Here we compare 11 films that contain niobium by their surface energy and mean nearest-neighbour distance. Every value comes from a PBEsol calculation in the unnamed code.

```
crystal        crystal structure    film  surface energy (J/m²)  mean nearest-neighbour distance (Å)
Nb5W2(100)                I4/mmm   6.4 Å                    3.3                                2.654
NbGaO4(100)                I-4m2   7.6 Å                    0.6                                1.886
NbBiO4(110)               Cmc2_1   3.8 Å                    0.4                                1.952
TaNb3S8(100)                Cmmm   4.2 Å                    0.9                                2.379
Ta5Nb(100)                  P2/m   8.5 Å                    2.9                                2.690
HfNb2(11-20)               P-3m1   9.4 Å                    2.0                                2.734
Ta6Nb(11-20)                 R-3  12.3 Å                    2.9                                2.735
MgNb2S4(100)                Pnnm   8.6 Å                    1.6                                2.443
YNbN2(11-20)            P6_3/mmc   4.7 Å                    2.6                                2.055
GdNbO4(001)               I4_1/a   5.5 Å                    0.8                                1.920
NbSiC2(11-20)                R3m   9.6 Å                    1.9                                1.906
```

Nb5W2(100) has the highest surface energy in the table, 3.3 J/m², while NbBiO4(110) has the lowest, 0.4 J/m². Crystals with a larger mean nearest-neighbour distance mostly have a higher surface energy as well. With a mean nearest-neighbour distance of 1.952 Å, NbBiO4(110) outranks NbSiC2(11-20) at 1.906 Å. Its surface energy, however, comes out lower: 0.4 J/m² for NbBiO4(110) against 1.9 J/m² for NbSiC2(11-20). Among the crystals, 3 contain oxygen. Their mean surface energy is 0.6 J/m², against 2.3 J/m² for all the others.